### Calculated mean nearest-neighbour distance and Fermi velocity for crystals that contain nickel

Here are 16 crystals that contain nickel with their mean nearest-neighbour distance and Fermi velocity. These values come from r2SCAN calculations run in VASP.

| crystal | structure | mean nearest-neighbour distance (Å) | mean Fermi velocity (×10⁵ m/s) |
|---|---|---|---|
| NiPdO2 | R-3m | 1.94 | 3.121 |
| NiS | rock salt | 2.35 | 7.178 |
| AlCoNi | half-Heusler | 2.37 | 2.131 |
| AlNi | Cmcm | 2.37 | 6.341 |
| AlNi | C2/m | 2.44 | 5.008 |
| NiCu3 | Fm-3m | 2.44 | 6.066 |
| NiSiAs | half-Heusler | 2.44 | 6.260 |
| Al2CoNi | P4/mmm | 2.46 | 3.982 |
| VNi3 | I4/mmm | 2.47 | 2.912 |
| Ni2CuAg | F-43m | 2.53 | 2.280 |
| InNi2Cu | F-43m | 2.57 | 5.900 |
| FeNi2Sb | Heusler | 2.59 | 4.139 |
| Al3Ni | Pmmm | 2.61 | 7.850 |
| ZnNi2Pb | Heusler | 2.65 | 6.653 |
| InNi | CsCl type | 2.70 | 7.856 |
| TmNiBi | half-Heusler | 2.79 | 0.545 |

There is no clear trend linking Fermi velocity and mean nearest-neighbour distance among the entries here. If you sort by mean nearest-neighbour distance, TmNiBi comes out on top with 2.79 Å and NiPdO2 at the bottom with 1.94 Å.